This table lists the distance to the site's neighbours and density of states near the Fermi level of 17 point defects in crystals that contain aluminium. All values were calculated with HSE06 in the unnamed plane-wave code.

| crystal | crystal structure | defect | mean distance to neighbours (Å) | DOS within 0.4 eV of the Fermi level (states/eV per atom) |
|---|---|---|---|---|
| Nb2AlC | P6_3/mmc | 25% Sn | 3.0412 | 0.33 |
| Ti5Al2C3 | R-3m | Ga-doped, cell of 40 atoms | 2.9607 | 0.25 |
| Al | fcc | Sb-doped, cell of 36 atoms | 2.9514 | 0.35 |
| ZrAl2Ga | I4/mmm | Zn-doped, cell of 36 atoms | 2.9226 | 0.27 |
| Al2Cu | I4/mcm | 6.25% Ni | 2.8834 | 0.28 |
| TaAl3 | I4/mmm | In-doped, cell of 36 atoms | 2.8735 | 0.13 |
| AlPd | P2_13 | Au-doped, cell of 32 atoms | 2.8179 | 0.17 |
| Al5Mo | P6_322 | V-doped, cell of 36 atoms | 2.7582 | 0.15 |
| Al6Ni3PtRu2 | P4/mmm | 4.17% Ge | 2.7358 | 0.24 |
| Ba3Al3Ga2 | P6_3/mmc | Li-doped, cell of 32 atoms | 2.6944 | 0.37 |
| Al3Ir | P6_3/mmc | 12.5% Pt | 2.6893 | 0.19 |
| AlIr | CsCl type | 3.12% Pb | 2.6765 | 0.27 |
| TiAlCu2 | Heusler | 12.5% V | 2.6316 | 0.28 |
| AlP | NiAs type | 6.25% Si | 2.5777 | 0.14 |
| AlRu | CsCl type | Ir-doped, cell of 32 atoms | 2.5669 | 0.51 |
| AlNi | CsCl type | 3.12% Hf | 2.5554 | 0.29 |
| TaAl5Rh4 | P4/mmm | Ge-doped, cell of 40 atoms | 2.5499 | 0.26 |

The distance to the site's neighbours and the density of states near the Fermi level do not follow each other in any clear way here.